**Density and Debye temperature of crystals that contain selenium**

The table lists the density and Debye temperature of 10 crystals that contain selenium, calculated with CHGNet 0.3.0 in the chgnet package.

| crystal | density (g/cm³) | elastic Debye temperature (K) |
|---|---|---|
| Rb2Se (antifluorite) | 3.118 | 144.2 |
| Mg2CrSeO8 (Amm2) | 3.361 | 394.2 |
| Mn2SeSO8 (Amm2) | 3.635 | 319.7 |
| Mg2Cd3Se5 (I-4m2) | 4.471 | 139.7 |
| Zn2SeS (P-4m2) | 4.606 | 245.0 |
| Cd2SeS (P-4m2) | 4.986 | 138.6 |
| CdSe (zinc blende) | 5.319 | 173.3 |
| SnSe (rock salt) | 5.896 | 76.5 |
| HgSe (zinc blende) | 7.513 | 57.9 |
| Pb4TeSe3 (Pm-3m) | 7.922 | 69.7 |

The density ranges from 3.118 g/cm³ for Rb2Se to 7.922 g/cm³ for Pb4TeSe3. As a rule, the Debye temperature is lower where the density is higher. Compare Mn2SeSO8 with Rb2Se: the density is 3.635 g/cm³ for Mn2SeSO8 and 3.118 g/cm³ for Rb2Se, while the Debye temperature is 319.7 K and 144.2 K. So the crystal with the higher density here has the higher Debye temperature.